### Calculated values of effective hole mass and minimum direct gap for a set of crystals of space group C2

This table collects 11 crystals of space group C2. Their effective hole mass and minimum direct gap were calculated with VASP 6.6.1 at the PBE level. Unlike the other columns, the mean atomic mass is worked out from the formula alone.

| crystal | hole mass (mₑ) | mean atomic mass (u) | minimum direct gap (eV) |
|---|---|---|---|
| CdHg5Te6 | 0.6 | 156.7 | 0.678 |
| AlInHgTe2Se2 | 0.2 | 107.9 | 0.800 |
| ZnHg2S3 | 0.8 | 93.8 | 1.585 |
| TeSe5 | 0.4 | 87.1 | 0.917 |
| Al2Ga3InAs6 | 0.1 | 69.0 | 0.496 |
| Al3In2As5 | 0.2 | 68.5 | 0.811 |
| TiWBi2O8 | 0.7 | 64.8 | 2.198 |
| Mg2Te3C2O3 | 0.3 | 50.3 | 1.238 |
| ScInN2 | 0.7 | 46.9 | 1.741 |
| SiGe7Sn2C10 | 0.4 | 44.7 | 1.467 |
| SrHfAl6O12 | 3.1 | 31.0 | 3.448 |

As a rule of thumb for this set, the larger the minimum direct gap, the larger the effective hole mass, with some exceptions. An example that goes the other way: the minimum direct gap of Mg2Te3C2O3 (1.238 eV) is larger than that of CdHg5Te6 (0.678 eV), and still Mg2Te3C2O3 has a smaller effective hole mass, 0.3 mₑ compared with 0.6 mₑ. The mean effective hole mass is 1.4 mₑ for the 3 crystals that contain oxygen and 0.4 mₑ for all the others.